**Calculated Debye temperature and elastic constant C11 of crystals of four elements**

The following table contains the Debye temperature and elastic constant C11 of 16 crystals of four elements. None of the values are measured. They were obtained from calculations with PBE in VASP. While the other quantities were calculated, the mean atomic mass is obtained simply from the formula.

| crystal | structure | elastic Debye temperature (K) | C11 (GPa) | mean atomic mass (u) |
|---|---|---|---|---|
| RbLiSO4 | P6_3 | 335 | 53.0 | 26.92 |
| ScGaAu2O4 | P-3m1 | 324 | 196.2 | 71.58 |
| NbMoCN | P3m1 | 729 | 495.3 | 53.72 |
| Ga2InAs2P | P3m1 | 305 | 108.9 | 72.51 |
| Ba2TiTaO6 | Fm-3m | 508 | 295.8 | 59.95 |
| InBSbP | R3m | 343 | 130.8 | 69.59 |
| Ba2GaSbO6 | P4/mmm | 497 | 260.2 | 56.21 |
| Al2GaAs2N | P3m1 | 343 | 112.9 | 47.92 |
| Cs2Rb2PI | R-3m | 93 | 13.2 | 99.11 |
| CaSnSO2 | P4/mmm | 461 | 250.5 | 44.57 |
| Zn4Te2SeS | P3m1 | 244 | 82.7 | 78.47 |
| GaInSbAs | R3m | 238 | 86.7 | 95.31 |
| Li2SnTeO6 | R3 | 593 | 227.9 | 35.62 |
| KLaSn2O6 | P4/mmm | 505 | 262.3 | 51.14 |
| CeCuSnH | P-3m1 | 314 | 154.8 | 80.85 |
| MgAlGaSe4 | R3m | 222 | 74.9 | 62.41 |

The Debye temperature and the elastic constant C11 tend to rise together: most crystals with a higher Debye temperature also have a higher elastic constant C11. A case that does not fit is that of RbLiSO4 and Ga2InAs2P. The Debye temperature is 335 K for RbLiSO4 and 305 K for Ga2InAs2P, and the elastic constant C11 is 53.0 GPa and 108.9 GPa, so the crystal with the higher Debye temperature here has the lower elastic constant C11.